We calculate the net spin moment per atom, degree of spin polarisation near the Fermi level and Fermi velocity of 10 crystals of two elements with r2SCAN+rVV10 in the unnamed code, and the following table reports the results.

| crystal | net moment per atom (μB) | degree of spin polarisation (%) | mean Fermi velocity (×10⁵ m/s) |
|---|---|---|---|
| FeBr2 (CdI2 type) | 1.33 | 100.0 | 1.583 |
| CrN (rock salt) | 1.46 | 83.5 | 2.158 |
| Ni3Pt (Cu3Au type) | 0.71 | 74.6 | 3.019 |
| Co3Pt (Cu3Au type) | 1.58 | 73.4 | 4.144 |
| TmMg3 (Cu3Au type) | 0.39 | 73.4 | 1.846 |
| VTe2 (CdI2 type) | 0.43 | 73.4 | 2.453 |
| Fe2Ni (antifluorite) | 2.27 | 69.2 | 3.474 |
| FeNi3 (Cu3Au type) | 1.32 | 55.4 | 3.923 |
| GdAg (CsCl type) | 3.81 | 26.3 | 4.363 |
| FeTe (P4/nmm) | 1.26 | 18.1 | 3.655 |

The Fermi velocity spans a range from 1.583 ×10⁵ m/s for FeBr2 to 4.363 ×10⁵ m/s for GdAg. A higher degree of spin polarisation near the Fermi level tends to go with a lower Fermi velocity in this table. Ni3Pt and TmMg3 depart from the trend. With a degree of spin polarisation near the Fermi level of 74.6 %, Ni3Pt exceeds TmMg3 (73.4 %), yet the Fermi velocity of Ni3Pt, 3.019 ×10⁵ m/s, is higher than that of TmMg3, 1.846 ×10⁵ m/s. Consider Ni3Pt and TmMg3. Their degree of spin polarisation near the Fermi level nearly coincides at 74.6 % and 73.4 %, while the Fermi velocity takes the distinct values 3.019 ×10⁵ m/s and 1.846 ×10⁵ m/s.